**Table of gap between filled and empty levels and maximum atomic spin moment for arsenic-doped crystals that contain oxygen**

I ran r2SCAN calculations in GPAW for 6 arsenic-doped crystals that contain oxygen, and the table gives the gap between filled and empty levels and maximum atomic spin moment that came out of them.

```
crystal	crystal structure	defect	gap between filled and empty levels (eV)	max. spin moment of an atom (μB)
WO3	P4/nmm	As-doped, cell of 32 atoms	0.00	0.084
ZnO	zinc blende	As-doped, cell of 32 atoms	0.00	0.208
SiCO4	I4_1md	As-doped, cell of 24 atoms	0.04	0.234
Sn2SeO3	R-3m	As-doped, cell of 24 atoms	0.17	0.266
SrCaO2	R-3m	As-doped, cell of 28 atoms	0.38	0.287
SiGe3O8	Cmmm	As-doped, cell of 24 atoms	0.92	0.278
```

A larger maximum atomic spin moment usually goes with a larger gap between filled and empty levels here. The tendency does not hold for As-doped SrCaO2 and As-doped SiGe3O8. The maximum atomic spin moment of As-doped SrCaO2 is 0.287 μB and that of As-doped SiGe3O8 is 0.278 μB, but the gap between filled and empty levels of As-doped SrCaO2, 0.38 eV, is smaller than the 0.92 eV of As-doped SiGe3O8.